This table contains calculated lattice parameter c, density and band gap for 9 crystals of space group P4/nmm. Method: revTPSS. Program: VASP.

| crystal | c (Å) | density (g/cm³) | band gap (eV) |
|---|---|---|---|
| YAuAs2 | 9.909 | 9.091 | 0.0 |
| YCuAs2 | 9.710 | 6.871 | 0.0 |
| KMgBi | 8.461 | 4.426 | 0.6 |
| NaMgBi | 7.843 | 4.892 | 0.3 |
| SrGeN2 | 7.740 | 5.581 | 0.0 |
| NaMgSb | 7.704 | 3.411 | 1.1 |
| SrTiN2 | 7.699 | 4.645 | 0.8 |
| NaMgAs | 7.172 | 2.928 | 1.2 |
| NaSnSb | 6.645 | 4.473 | 0.0 |

Where the band gap is larger, the density is mostly lower. The tendency does not hold in every case. Compare NaMgBi and NaSnSb: the former has the larger band gap (0.3 eV against 0.0 eV), but its density is higher (4.892 g/cm³ against 4.473 g/cm³).